## Calculated Young's modulus, volume per atom, density of states near the Fermi level and Fermi velocity of elemental crystals

This section reports calculated Young's modulus, volume per atom, density of states near the Fermi level and Fermi velocity for 8 elemental crystals. All values were obtained with rVV10 as implemented in VASP.

| crystal | Young's modulus (GPa) | volume per atom (Å³) | DOS within 0.2 eV of the Fermi level (states/eV per atom) | mean Fermi velocity (×10⁵ m/s) |
|---|---|---|---|---|
| Cu (fcc) | 129.3 | 12.18 | 0.306 | 10.89 |
| Tc (fcc) | 341.4 | 14.88 | 1.163 | 6.50 |
| Re (fcc) | 456.8 | 15.42 | 0.883 | 7.03 |
| Pd (fcc) | 111.1 | 15.76 | 2.404 | 2.69 |
| Au (fcc) | 46.9 | 18.67 | 0.301 | 13.06 |
| Li (fcc) | 15.6 | 19.61 | 0.494 | 7.91 |
| Na (bcc) | 7.9 | 34.74 | 0.443 | 10.91 |
| K (bcc) | 3.7 | 67.76 | 0.723 | 8.36 |

- At the two ends of the range in Young's modulus are K, with 3.7 GPa, and Re, with 456.8 GPa.
- Across the table, the volume per atom tends to decrease as the Young's modulus increases, though not in every case.
- Not every pair follows the trend, however. Re has a higher Young's modulus than Cu, with 456.8 GPa compared with 129.3 GPa, but its volume per atom of 15.42 Å³ is larger than the 12.18 Å³ of Cu.